Volume per atom and formation energy of crystals of space group Fm-3m

VASP calculations with PBEsol supplied the volume per atom and formation energy of the 12 crystals of space group Fm-3m tabulated below. Unlike the other columns, the mean atomic mass requires no calculation beyond the formula.

```
crystal,mean atomic mass (u),volume per atom (Å³),formation energy (eV/atom)
Sc2TiAlO6,26.08,10.2,-2.90
K2CrF6,27.13,15.1,-2.74
K2MnF6,27.46,15.0,-2.71
MgZnAg2H6,31.15,9.8,0.44
CaLaNi2O6,39.24,10.5,-1.95
Rb2HgRuF6,58.66,20.9,-1.97
ZrTiPb2O6,64.95,13.1,-2.47
Ti3Sn,65.58,17.3,-0.24
TlAg3,132.00,18.6,0.10
RbW3,159.25,17.9,2.00
EuAu3,185.72,20.3,-0.53
AuBi3,205.98,26.8,0.16
```

Between MgZnAg2H6, at 9.8 Å³, and AuBi3, at 26.8 Å³, lie all other volumes per atom of the table. A higher mean atomic mass goes, on the whole, with a larger volume per atom.

Against the trend, CaLaNi2O6 combines a higher mean atomic mass than K2CrF6 (39.24 u versus 27.13 u) with a smaller volume per atom (10.5 Å³ versus 15.1 Å³). Another exception is formed by RbW3 and Rb2HgRuF6, since RbW3 combines the higher mean atomic mass (159.25 u, versus 58.66 u for Rb2HgRuF6) with a volume per atom that is smaller (17.9 Å³, versus 20.9 Å³). Split by whether they contain oxygen, the crystals give mean volumes per atom of 11.3 Å³ for the 3 that do and 18.0 Å³ for the others.